## Films with (10-10) faces, electron affinity, band gap and ionisation energy

This entry lists 6 films with (10-10) faces together with their electron affinity, band gap and ionisation energy, which I obtained from PBEsol+D3 calculations in SIESTA.

```
crystal         crystal structure                    film  electron affinity (eV)  band gap (eV)  ionisation energy (eV)
SiC(10-10)               wurtzite         5.3 Å, H-capped                     1.8            3.3                    5.03
Zn2TeSe(10-10)                  –  7 Å, Se at the surface                     3.6            2.1                    5.80
ZnTe(10-10)                     –  7 Å, Te at the surface                     3.3            1.9                    5.24
HgTe(10-10)              wurtzite                   4.0 Å                     3.5            1.5                    4.99
InAs(10-10)              wurtzite                  14.9 Å                     4.3            0.5                    4.81
InN(10-10)               wurtzite                   9.3 Å                     4.7            0.5                    5.21
```

I see the electron affinity and the band gap moving in opposite directions in most cases: a crystal with a larger electron affinity usually has a smaller band gap. Zn2TeSe(10-10) does not fit this: its electron affinity is larger than that of ZnTe(10-10) (3.6 eV against 3.3 eV), yet its band gap is larger (2.1 eV against 1.9 eV). The electron affinity ranges from 1.8 eV for SiC(10-10) to 4.7 eV for InN(10-10).